## Screening of crystals that contain zirconium: Debye temperature, maximum zone-centre phonon frequency without LO shift, mean nearest-neighbour distance and Young's modulus

Calculations with MACE-MPA-0 in MACE 0.3.16 provided the Debye temperature, maximum zone-centre phonon frequency without LO shift, mean nearest-neighbour distance and Young's modulus of 14 crystals that contain zirconium, which are presented in the following table.

\begin{tabular}{lrrrr}
\hline
crystal & elastic Debye temperature (K) & max. phonon at Γ, no LO shift (cm⁻¹) & mean nearest-neighbour distance (Å) & Young's modulus (GPa) \\
\hline
ZrNi4Cu (F-43m) & 444.01 & 341.20 & 2.51 & 214 \\
ZrGeO4 (Cmmm) & 617.00 & 742.10 & 1.96 & 248 \\
Zr2Hf2NbO10 (R-3m) & 521.12 & 604.58 & 2.18 & 255 \\
ZrZn2Ga (P4/mmm) & 409.11 & 208.62 & 2.85 & 180 \\
Zr2AuIrSn2 (R3m) & 259.10 & 178.81 & 2.73 & 126 \\
Zr4NbN5 (I4/mmm) & 572.01 & 481.32 & 2.26 & 296 \\
Zr2HfN3 (I4/mmm) & 537.86 & 452.86 & 2.26 & 329 \\
Ba2ZrGeO6 (P4/mmm) & 519.96 & 667.78 & 2.17 & 226 \\
ZrHfB2 (P4/mmm) & 424.19 & 338.82 & 2.44 & 207 \\
ZrHf2C2N (P-3m1) & 588.21 & 578.75 & 2.29 & 450 \\
ZrHfMo2N4 (P4/mmm) & 456.48 & 504.22 & 2.20 & 242 \\
Zr2VN3 (P-3m1) & 603.39 & 470.71 & 2.21 & 291 \\
ZrVSiC (P4/mmm) & 474.41 & 429.36 & 2.35 & 165 \\
ZrSiO4 (F-43m) & 317.94 & 967.75 & 1.69 & 44 \\
\hline
\end{tabular}

For most pairs of crystals in the table, the one with the higher Young's modulus also has the higher Debye temperature. Zr2HfN3 and ZrGeO4 go against this tendency. Zr2HfN3 has the higher Young's modulus of the two (329 GPa against 248 GPa). Yet its Debye temperature is lower: 537.86 K against 617.00 K. Crystals that contain nitrogen, 5 in number, show a mean Debye temperature of 551.59 K, while the others show 442.98 K.

Calculations of this type leave open whether all of these crystals can be made. Several of them exist only on paper.